# Median optical transition energy and Young's modulus calculated for crystals of three elements

We calculated the median optical transition energy and Young's modulus of 8 crystals of three elements with r2SCAN, using VASP, and collect the results in the table below.

```
crystal	median optical transition energy (eV)	Young's modulus (GPa)
SrSiO3 (cubic perovskite)	12.627	396.52
B2AsP (P-4m2)	6.183	348.17
SrTiO3 (cubic perovskite)	6.215	301.07
Al6AsN5 (P31m)	7.636	263.04
CuAsN2 (I-42d)	3.787	191.73
AlAgO2 (R-3m)	5.370	170.04
CdGeP2 (I-42d)	4.071	100.06
GaCuSe2 (I-42d)	4.253	84.24
```

The Young's modulus and the median optical transition energy are positively correlated: where the Young's modulus is higher, the median optical transition energy is usually higher too. Comparing B2AsP and Al6AsN5 shows a deviation from this behaviour, since B2AsP combines a higher Young's modulus (348.17 GPa against 263.04 GPa) with a median optical transition energy that is lower (6.183 eV against 7.636 eV). A mean median optical transition energy of 8.071 eV is found for the 3 crystals that contain oxygen, and one of 5.186 eV for all others.